## A comparison of surface energy, density of states near the Fermi level and work function in films with (010) faces

The table gives calculated values of the surface energy, density of states near the Fermi level and work function for 12 films with (010) faces. The calculations were done in Quantum ESPRESSO with PBE.

| crystal | crystal structure | film | surface energy (J/m²) | DOS within 0.2 eV of the Fermi level (states/eV per atom) | work function (eV) |
|---|---|---|---|---|---|
| ZrTiCrN3(010) | Imm2 | 6.6 Å | 1.1 | 0.37 | 3.0 |
| HfTi3N4(010) | C2/m | 7.7 Å | 2.7 | 0.57 | 3.2 |
| MgAl2(010) | Cmmm | 18.9 Å | 0.8 | 0.41 | 3.8 |
| Zr2SiGe(010) | P2_1/m | 3.9 Å | 1.7 | 0.69 | 3.9 |
| PdBi2(010) | C2/m | 6.5 Å | 0.5 | 0.52 | 4.1 |
| NbWMoC3(010) | Amm2 | 5.9 Å | 3.0 | 0.58 | 4.2 |
| CuAu(010) | C2/m | 5.5 Å | 1.1 | 0.27 | 4.7 |
| NbWMo(010) | Fmm2 | 6.8 Å | 2.9 | 1.14 | 4.7 |
| Fe4Ni(010) | Fmmm | 6.0 Å | 2.3 | 0.95 | 4.8 |
| WP2(010) | Cmc2_1 | 11.2 Å | 1.4 | 0.38 | 4.9 |
| PtRu2(010) | Immm | 7.6 Å | 2.8 | 1.47 | 5.0 |
| Ni3P2Cl2(010) | C2/m | 7.9 Å | 0.3 | 0.39 | 5.4 |

There is a general tendency for the density of states near the Fermi level and the surface energy to rise together, so a higher density of states near the Fermi level usually comes with a higher surface energy. An exception is PdBi2(010): its density of states near the Fermi level is higher than that of WP2(010) (0.52 states/eV per atom against 0.38 states/eV per atom), yet its surface energy is lower (0.5 J/m² against 1.4 J/m²). A further exception is Ni3P2Cl2(010). Its density of states near the Fermi level is higher than that of CuAu(010) (0.39 states/eV per atom compared with 0.27 states/eV per atom), yet its surface energy (0.3 J/m²) is lower than that of CuAu(010) (1.1 J/m²). The highest density of states near the Fermi level is found for PtRu2(010) and the lowest for CuAu(010), with values of 1.47 states/eV per atom and 0.27 states/eV per atom.